Surface energy and net spin moment per atom of films that contain iron

Calculations with PBEsol in VASP gave the surface energy and net spin moment per atom listed here for 18 films that contain iron.

```
crystal,crystal structure,film,surface energy (J/m²),net moment per atom (μB)
FeNiB2(010),P2_1/m,6.0 Å,3.28,0.1
FeTe2(010),Pnnm,12.3 Å,1.06,0.3
ZrFe2Si2(100),I4/mmm,5.7 Å,2.93,0.3
FeCoNi2B2(110),Fmm2,3.6 Å,2.78,0.7
RbFeS2(001),C2/c,4.8 Å,0.57,0.7
FeNi2Pd2Pt(100),C2,4.3 Å,1.80,0.9
CaFeSO(11-20),P6_3mc,9.3 Å,0.59,1.0
Fe2As(001),P4/nmm,17.3 Å,1.04,1.1
FeCoB(110),Fmmm,3.5 Å,2.96,1.1
MnFe2Ni9(0001),P-3m1,6.1 Å,2.42,1.2
FePd(10-10),NiAs type,9.2 Å,1.80,1.6
FePt(110),P4/mmm,11.4 Å,2.56,1.6
FeNi(100),C2,6.0 Å,2.36,1.7
Fe3CoNiPd(010),Amm2,5.5 Å,2.51,1.9
Fe2Ni(100),C2/m,6.1 Å,2.39,2.0
MnFeCo(100),I4mm,7.0 Å,2.77,2.2
FeCo(10-10),R-3m,3.6 Å,2.73,2.3
MnFe5(100),C2/m,3.4 Å,3.10,2.5
```

- MnFe5(100) has the largest net spin moment per atom, 2.5 μB, while FeNiB2(010) has the smallest, 0.1 μB.
- The net spin moment per atom and the surface energy show no clear relation in this table.
- Of the crystals, 3 contain manganese. Their mean net spin moment per atom is 2.0 μB, compared with 1.2 μB for the remainder.